Results for crystals that contain sulfur: band gaps

For 12 crystals that contain sulfur, band gaps were calculated with PBE0 in PySCF. The table sums up what came out. Structural relaxation was done separately and earlier, with r2SCAN+D3(BJ). Keep in mind that the mean atomic mass is taken from the formula rather than calculated.

| crystal | structure | band gap (eV) | mean atomic mass (u) |
|---|---|---|---|
| BaS2 | I4/mmm | 3.0 | 67 |
| SnS2 | CdI2 type | 2.9 | 61 |
| BaS2 | Cmmm | 2.7 | 67 |
| SI2 | rutile | 2.4 | 95 |
| Bi2TeS2 | R-3m | 2.3 | 122 |
| ZrHfSe2S2 | P3m1 | 2.1 | 82 |
| MoSeS | R3m | 2.0 | 69 |
| ZrSnSe2S2 | P3m1 | 1.9 | 72 |
| HfSnSe3S | P3m1 | 1.8 | 94 |
| ZrTiS4 | P-3m1 | 1.7 | 45 |
| ZrTiSe2S2 | P3m1 | 1.5 | 60 |
| HfSnSe2S2 | P-3m1 | 1.5 | 87 |

Knowing the band gap of a crystal here tells you little about its mean atomic mass. Taking the 6 crystals that contain selenium as one group, their mean band gap is 1.8 eV, while the rest of the table averages 2.5 eV.

One caveat: not all of these crystals are known to be makeable, and calculations of this kind do not settle that. Some are paper-only.